## Elastic constant C33 and bulk modulus across crystals that contain chromium

The table lists elastic constant C33 and bulk modulus for 13 crystals that contain chromium, calculated with MACE-MPA-0 in MACE. Unlike the other columns, mean atomic mass is fixed by the formula.

| crystal | structure | C33 (GPa) | mean atomic mass (u) | bulk modulus (GPa) |
|---|---|---|---|---|
| Cr2FeSnC | P4/mmm | 330 | 58 | 140.52 |
| CrSi2 | P6_222 | 425 | 36 | 205.69 |
| Cr2Fe2C | P4/mmm | 400 | 46 | 188.00 |
| ZrCrN2 | P4/mmm | 413 | 43 | 217.66 |
| ZrCrRu2 | P4/mmm | 331 | 86 | 199.98 |
| HfCrC2 | R-3m | 530 | 64 | 267.77 |
| HfCr2N3 | I4/mmm | 159 | 54 | 177.28 |
| Cr3Ga2Fe3C2 | P-4m2 | 306 | 49 | 162.58 |
| NbCrMo | P3m1 | 349 | 80 | 243.48 |
| CrFeNi3Pt3 | P-4m2 | 327 | 109 | 212.98 |
| Ta3Cr3C4 | P3m1 | 382 | 75 | 248.72 |
| NbCrN2 | P3m1 | 256 | 43 | 182.02 |
| Cr3FeS8 | R-3 | 183 | 39 | 89.92 |

- Crystals with a higher bulk modulus mostly have a higher elastic constant C33 as well.
- Compare NbCrMo and CrSi2: bulk modulus is 243.48 GPa and 205.69 GPa, elastic constant C33 is 349 GPa and 425 GPa. So NbCrMo has the higher bulk modulus but the lower elastic constant C33.
- Mean bulk modulus: 158.80 GPa for the 5 crystals that contain iron, 217.82 GPa for the rest.
- Bulk modulus is highest for HfCrC2, at 267.77 GPa, and lowest for Cr3FeS8, at 89.92 GPa.